Here are the band gaps of 13 crystals of three elements, as obtained from PBEsol calculations with Quantum ESPRESSO. The mean atomic mass is given by the composition, so it does not come out of the calculations.

\begin{tabular}{lrr}
\hline
crystal & mean atomic mass (u) & band gap (eV) \\
\hline
CdCuSe2 (R3m) & 83.5 & 0.000 \\
Hf6FeSb2 (P-62m) & 152.3 & 0.000 \\
Mn2FeCo (Immm) & 56.2 & 0.000 \\
Cu2AgSn (Heusler) & 88.4 & 0.000 \\
Fe2NiPt (Cmmm) & 91.4 & 0.000 \\
Al2Ga3Sb5 (R3m) & 87.2 & 0.234 \\
Hf5GeN8 (F-43m) & 76.9 & 0.777 \\
BaPTe3 (P2\_1/c) & 110.2 & 0.906 \\
CaCu2O2 (I4\_1/amd) & 39.8 & 1.295 \\
NbPO4 (Pna2\_1) & 31.3 & 2.208 \\
Sn2P2O7 (P2\_1/c) & 37.4 & 3.213 \\
Na3YCl6 (Fm-3m) & 37.1 & 3.894 \\
K3BrCl2 (I4/mmm) & 44.7 & 4.682 \\
\hline
\end{tabular}

The mean atomic mass and the band gap tend to move in opposite directions in this table. BaPTe3 and Mn2FeCo go against this: the mean atomic mass of BaPTe3 is higher (110.2 u against 56.2 u), yet its band gap is larger (0.906 eV against 0.000 eV).